## Calculated volume per atom and bulk modulus for crystals of space group Pm that contain phosphorus

PET-OMat-S calculations with UPET were performed for 19 crystals of space group Pm that contain phosphorus, and the resulting volume per atom and bulk modulus are given in the table. It should be kept in mind that such calculations do not show whether every one of these crystals can be made. Some of them exist only on paper.

| crystal | volume per atom (Å³) | bulk modulus (GPa) |
|---|---|---|
| Co8AsP3 | 11.07 | 190 |
| NbCrW2AsP | 15.19 | 172 |
| Mn3WAs2P2 | 14.01 | 125 |
| AlGa2BP2N2 | 13.81 | 123 |
| Fe2Sb2PS | 16.86 | 108 |
| Th3YP8 | 21.13 | 94 |
| Be2Ge2AsP3 | 18.44 | 74 |
| BeGeAsP | 19.02 | 71 |
| AlGa2In3P6 | 23.51 | 69 |
| AlGaIn4P6 | 24.44 | 64 |
| GaIn5P6 | 25.46 | 61 |
| AlGa3SbAs2P | 24.39 | 60 |
| Ga4SbAs2P | 24.57 | 57 |
| Al4Ga2Sb3As2P | 26.28 | 56 |
| Ga3In3SbAs2P3 | 26.08 | 55 |
| Ga5InSb3P3 | 26.11 | 54 |
| Sc3B5As7P | 17.20 | 53 |
| In3SbP2 | 29.54 | 47 |
| GaIn2SbAsP | 28.76 | 47 |

As a general tendency, crystals whose volume per atom is larger have a lower bulk modulus. An exception is provided by AlGaIn4P6 and Sc3B5As7P: AlGaIn4P6 has the larger volume per atom (24.44 Å³ against 17.20 Å³), yet its bulk modulus is higher (64 GPa against 53 GPa).